For 9 crystals that contain indium, the band gaps were obtained from rev-vdW-DF2 calculations carried out with Quantum ESPRESSO, and the results are collected in the following table. All calculations start from geometries that had been relaxed with PBE. Unlike the other columns, the mean atomic mass is determined by the formula alone and was not calculated.

\begin{tabular}{lrr}
\hline
crystal & band gap (eV) & mean atomic mass (u) \\
\hline
Al3InAs4 (P-43m) & 1.1 & 61.93 \\
InAgS2 (I-42d) & 0.2 & 71.70 \\
AgInTe2 (I-42d) & 0.0 & 119.47 \\
Al3InSb4 (P-43m) & 0.7 & 85.35 \\
Ga3InSb2As2 (R3m) & 0.0 & 89.67 \\
AlIn2SbN2 (I-4m2) & 0.0 & 67.73 \\
LaIn3 (Cu3Au type) & 0.0 & 120.84 \\
Al3InP4 (P-43m) & 1.8 & 39.96 \\
Al3InN4 (P-43m) & 2.4 & 31.47 \\
\hline
\end{tabular}

As a rule, those crystals whose band gap is larger have a mean atomic mass that is lower. Not every pair follows the trend. Al3InSb4, whose band gap is larger than that of AlIn2SbN2 (0.7 eV versus 0.0 eV), has a mean atomic mass of 85.35 u, which is higher than the 67.73 u found for AlIn2SbN2. The 5 crystals that contain aluminium have a mean band gap of 1.2 eV, compared with 0.1 eV for the others. Descending one group of the periodic table, as in Al3InN4 2.4 eV, Al3InP4 1.8 eV, Al3InAs4 1.1 eV, Al3InSb4 0.7 eV, the band gap falls steadily.